Density and lattice parameter a of crystals of space group Fm-3m that contain silver

We calculate the density and lattice parameter a of 9 crystals of space group Fm-3m that contain silver with PBEsol, using ABINIT, and collect the results in the table below.

```
crystal,density (g/cm³),a (Å)
Cs2AgSbCl6,3.98,10.575
Cs2InAgF6,5.46,9.016
Cs2InAgCl6,4.16,10.386
Cs2AgBiCl6,4.33,10.681
Cs2YAgF6,4.95,9.179
AlAg7,9.86,8.077
Al7Ag,3.81,8.031
Cs2YAgI6,4.85,11.880
Cs2InAgBr6,4.94,10.915
```

The density does not follow the lattice parameter a in any clear way here. The lattice parameter a of AlAg7 (8.077 Å) is close to that of Al7Ag (8.031 Å), while their densities differ clearly: 9.86 g/cm³ against 3.81 g/cm³. Along Cs2InAgF6 5.46 g/cm³, Cs2InAgCl6 4.16 g/cm³, Cs2InAgBr6 4.94 g/cm³, where one element moves down its group, the density goes up at some steps and down at others.